### Crystals that contain tantalum and their density, formation energy and elastic constant C33

Below you'll find density, formation energy and elastic constant C33 for 19 crystals that contain tantalum. These are calculated values. I used UPET with PET-OMat-S.

| crystal | structure | density (g/cm³) | formation energy (eV/atom) | C33 (GPa) |
|---|---|---|---|---|
| Ta2Mo3 | R-3m | 13.0 | -0.165 | 316 |
| ZrHfTaN3 | P-3m1 | 11.9 | -1.528 | 366 |
| ScTaPd2Pb2 | R3m | 10.7 | -0.267 | 169 |
| TaNb2N3 | P-6m2 | 10.2 | -1.165 | 764 |
| Ta4WN5 | P-6m2 | 15.0 | -0.994 | 715 |
| TaAs | I4_1md | 12.0 | -0.525 | 242 |
| TiTa4NbC6 | P3m1 | 11.7 | -0.676 | 488 |
| TaNbC2 | P4/mmm | 10.9 | -0.583 | 619 |
| Ti3Ta3C4N2 | P4mm | 9.9 | -1.018 | 574 |
| Ti2TaRu4W | P4/mmm | 11.9 | -0.350 | 301 |
| TaSi4C5 | R3m | 5.2 | -0.112 | 465 |
| TaNbSe8 | P422 | 6.6 | -0.527 | 130 |
| TaMnC | I-4m2 | 11.1 | -0.134 | 98 |
| TaNb4C5 | R-3m | 8.9 | -0.546 | 459 |
| TaCrN2 | P4/mmm | 10.9 | -0.735 | 584 |
| Ti2TaSiC4 | P3m1 | 5.7 | -0.111 | 225 |
| Ta2NiRuSi2 | R-3m | 9.6 | -0.115 | 285 |
| TaNbGa2N4 | P-6m2 | 9.4 | -0.545 | 566 |
| Ta3Nb2VN6 | P-6 | 10.6 | -1.074 | 592 |

If you sort by formation energy, the elastic constant C33 mostly drops as you go. A higher formation energy tends to mean a lower elastic constant C33. The trend breaks for TaNbC2 and ZrHfTaN3. Their formation energies are -0.583 eV/atom and -1.528 eV/atom, their elastic constants C33 619 GPa and 366 GPa. So TaNbC2 has the higher formation energy but a higher elastic constant C33. TaSi4C5 does not follow the tendency either, compared with TaNbSe8. Its formation energy is higher, at -0.112 eV/atom against -0.527 eV/atom. Its elastic constant C33 is higher, though, at 465 GPa against 130 GPa. The mean elastic constant C33 is 594 GPa for the 7 crystals that contain nitrogen. For all others it is 316 GPa. These calculations do not show whether all of these crystals can be made. Some exist only on paper.